**Point defects in crystals that contain tin: substitution energy and density of states near the Fermi level from calculation**

We calculated the substitution energy and density of states near the Fermi level of 10 point defects in crystals that contain tin using r2SCAN+D3(BJ) as implemented in VASP 6.6.1. The table below collects the values.

\begin{tabular}{lrrrr}
\hline
crystal & crystal structure & defect & substitution energy (eV) & DOS within 0.4 eV of the Fermi level (states/eV per atom) \\
\hline
SnO & P4/nmm & Y-doped, cell of 32 atoms & -3.5 & 0.109 \\
TaSn2SeS5 & P3m1 & Br-doped, cell of 36 atoms & -0.3 & 0.181 \\
SiSn7 & P-43m & Sb-doped, cell of 32 atoms & -0.1 & 0.115 \\
PtSnSe4 & P2/m & In-doped, cell of 24 atoms & 0.1 & 0.249 \\
ZrSnTe4 & P-3m1 & Bi-doped, cell of 24 atoms & 0.4 & 0.369 \\
HfTaSnSe6 & P3m1 & Bi-doped, cell of 36 atoms & 1.2 & 0.284 \\
NbSn2S6 & P-3m1 & P-doped, cell of 36 atoms & 1.5 & 0.213 \\
Hf2TaSnS8 & P3m1 & La-doped, cell of 48 atoms & 1.9 & 0.260 \\
Nb2Sn2SeS7 & P3m1 & Bi-doped, cell of 36 atoms & 3.0 & 0.341 \\
Ti2SnS6 & P-31m & In-doped, cell of 27 atoms & 3.5 & 0.310 \\
\hline
\end{tabular}

The density of states near the Fermi level ranged from 0.109 states/eV per atom for Y-doped SnO to 0.369 states/eV per atom for Bi-doped ZrSnTe4. Where the density of states near the Fermi level was higher, the substitution energy was usually higher too. The tendency did not hold for Bi-doped ZrSnTe4 and La-doped Hf2TaSnS8. Although Bi-doped ZrSnTe4 had the higher density of states near the Fermi level, 0.369 states/eV per atom against 0.260 states/eV per atom, its substitution energy was lower (0.4 eV against 1.9 eV). Here the defects were neutral. Atoms added or removed were exchanged with the pure elements, and the energies reflect that.